For 9 point defects in crystals that contain silicon, the distance to the site's neighbours, gap between filled and empty levels and change in volume per atom were calculated with HSE06, using VASP 6.6.1, and are collected in the following table.

| crystal | crystal structure | defect | mean distance to neighbours (Å) | gap between filled and empty levels (eV) | change in volume (%) |
|---|---|---|---|---|---|
| Si | Cmcm | Fe-doped, cell of 36 atoms | 2.28 | 0.83 | -0.566 |
| Cu2HgSiTe4 | I-42m | Ga-doped, cell of 40 atoms | 2.74 | 0.00 | -0.053 |
| SiC2N4 | Pn-3m | Ga-doped, cell of 56 atoms | 1.68 | 1.17 | 0.737 |
| Zn2Si2As3P | C2 | Ge-doped, cell of 32 atoms | 2.42 | 0.00 | 1.113 |
| SiN2 | Pa-3 | Ge-doped, cell of 24 atoms | 1.96 | 5.98 | 1.999 |
| ZnSiP2 | I-42d | 25% Sn | 2.47 | 2.03 | 4.693 |
| Si3N4 | Fd-3m | 16.7% Sb | 1.98 | 0.00 | 11.094 |
| SiC | P6_3mc | 16.7% Ge | 2.44 | 0.00 | 11.193 |
| SiO2 | rutile | 25% Se | 1.96 | 3.18 | 11.702 |

Of all crystals listed, SiO2 with 25% Se has the largest change in volume per atom, at 11.702 %, and Fe-doped Si the smallest, at -0.566 %. No clear tendency is found when the gap between filled and empty levels is compared with the change in volume per atom in this set.